Table of formation energy, density of states near the Fermi level and volume per atom for crystals of space group R3m that contain arsenic

This table lists the formation energy, density of states near the Fermi level and volume per atom of 10 crystals of space group R3m that contain arsenic, which I calculated with PBE in VASP 6.6.1. The mean atomic mass is not a result of the calculations. It follows directly from each formula.

<table>
<tr><th>crystal</th><th>formation energy (eV/atom)</th><th>DOS within 0.2 eV of the Fermi level (states/eV per atom)</th><th>mean atomic mass (u)</th><th>volume per atom (Å³)</th></tr>
<tr><td>AlInB2As4</td><td>0.1148</td><td>0.07</td><td>57.89</td><td>19.92</td></tr>
<tr><td>AlB4As5</td><td>0.0325</td><td>0.06</td><td>44.48</td><td>15.68</td></tr>
<tr><td>MgIrAs2</td><td>−0.0108</td><td>0.54</td><td>91.59</td><td>23.98</td></tr>
<tr><td>Ga2AsN</td><td>−0.0548</td><td>0.13</td><td>57.09</td><td>17.43</td></tr>
<tr><td>GaAuAsP</td><td>−0.0724</td><td>0.40</td><td>93.15</td><td>22.56</td></tr>
<tr><td>AlGaBiAs</td><td>−0.0992</td><td>0.09</td><td>95.15</td><td>28.46</td></tr>
<tr><td>MgPtAs2</td><td>−0.1109</td><td>0.59</td><td>92.31</td><td>24.57</td></tr>
<tr><td>BeGeAs2</td><td>−0.1220</td><td>0.06</td><td>57.87</td><td>20.37</td></tr>
<tr><td>Ga4InSb4As</td><td>−0.1529</td><td>0.05</td><td>95.57</td><td>30.02</td></tr>
<tr><td>Mg2Sn2As3</td><td>−0.2109</td><td>0.32</td><td>72.97</td><td>23.98</td></tr>
</table>

Of all the crystals here, Ga4InSb4As has the largest volume per atom (30.02 Å³) and AlB4As5 the smallest volume per atom (15.68 Å³). Crystals with a larger volume per atom mostly have a higher mean atomic mass as well. This does not hold for MgIrAs2 and GaAuAsP: MgIrAs2 has the larger volume per atom of the two, 23.98 Å³ against 22.56 Å³, and still the lower mean atomic mass, 91.59 u against 93.15 u. Whether each of these crystals can be made is not something these calculations can tell. A few exist only on paper.